Table of bulk modulus, estimated Vickers hardness and transverse speed of sound for crystals that contain aluminium

Here we collect 17 crystals that contain aluminium. For each, the bulk modulus, estimated Vickers hardness and transverse speed of sound were calculated with PBEsol, using the unnamed plane-wave code. These calculations are silent on whether the crystals can be made in practice. Several of them may exist only on paper.

| crystal | bulk modulus (GPa) | estimated Vickers hardness (GPa) | transverse speed of sound (km/s) |
|---|---|---|---|
| Al5Sb4As (R3m) | 56 | 4.57 | 2.7 |
| AlGa2In3As6 (P31m) | 61 | 4.71 | 2.4 |
| AlGa3In2As6 (C222) | 65 | 5.37 | 2.6 |
| AlGaSbP (P222_1) | 66 | 5.62 | 3.0 |
| AlGaSbP (I-4m2) | 66 | 5.64 | 3.0 |
| Al4SbAsP2 (I-42m) | 73 | 5.88 | 3.4 |
| Al2In3P5 (R3m) | 74 | 5.51 | 3.0 |
| Al2AsP (R3m) | 79 | 6.42 | 3.7 |
| Al4AsP3 (Amm2) | 83 | 6.66 | 4.0 |
| Al5AsP4 (I-4) | 84 | 6.71 | 4.1 |
| Al2GaB2As5 (Imm2) | 90 | 8.37 | 3.5 |
| Al6GaBP8 (F-43m) | 91 | 7.82 | 4.4 |
| AlB2SbAsP (Cm) | 101 | 10.62 | 4.0 |
| Al2Ga4P3N3 (P3m1) | 117 | 9.38 | 3.8 |
| AlGaIn4N6 (P3m1) | 150 | 9.52 | 3.1 |
| Al4GaInN6 (Cm) | 186 | 15.12 | 4.7 |
| Ga3AlN4 (P3m1) | 192 | 16.55 | 4.5 |

Ga3AlN4 has the highest bulk modulus of the table, 192 GPa. At the other end is Al5Sb4As, with 56 GPa. Crystals with a higher estimated Vickers hardness mostly have a higher bulk modulus as well, although this is a tendency rather than a strict rule.

An exception appears with AlGaSbP (I-4m2) and Al2In3P5. The bulk modulus of AlGaSbP (I-4m2) is lower (66 GPa, against 74 GPa for Al2In3P5), even though AlGaSbP (I-4m2) has the higher estimated Vickers hardness (5.64 GPa, against 5.51 GPa). If we separate out the 4 crystals that contain nitrogen, their bulk modulus averages 161 GPa. For the rest, the average is 76 GPa.